The table below lists the formation energy and mean nearest-neighbour distance of 11 crystals of three elements, as calculated with PET-OMAD-S in UPET 0.3.1.

| crystal | structure | formation energy (eV/atom) | mean nearest-neighbour distance (Å) |
|---|---|---|---|
| Cu2AgSn | Pm | 0.01 | 2.6630 |
| BeGeP2 | P3m1 | −0.20 | 2.1995 |
| AlPtMo6 | Pm-3 | −0.22 | 2.4959 |
| TiCdAs2 | R3m | −0.15 | 2.4749 |
| LaSc3As4 | Pm-3m | −1.28 | 2.8225 |
| CaTl2Sn | P4/mmm | −0.34 | 3.3260 |
| Ag5PdSn2 | Pmm2 | −0.13 | 2.8404 |
| ZrWSi | Ima2 | −0.48 | 2.6162 |
| SrAuGe3 | I4mm | −0.47 | 2.7218 |
| Ga4AsP3 | R3m | −0.37 | 2.3624 |
| Ti3MoSi8 | P2/m | −0.51 | 2.6110 |

No consistent relation between the mean nearest-neighbour distance and the formation energy can be seen in these data. Of the crystals listed, 3 contain arsenic. Their formation energy averages −0.60 eV/atom, while the remaining crystals average −0.29 eV/atom. For LaSc3As4 and Ag5PdSn2 the mean nearest-neighbour distance is nearly identical (2.8225 Å and 2.8404 Å), while the formation energy differs noticeably (−1.28 eV/atom and −0.13 eV/atom).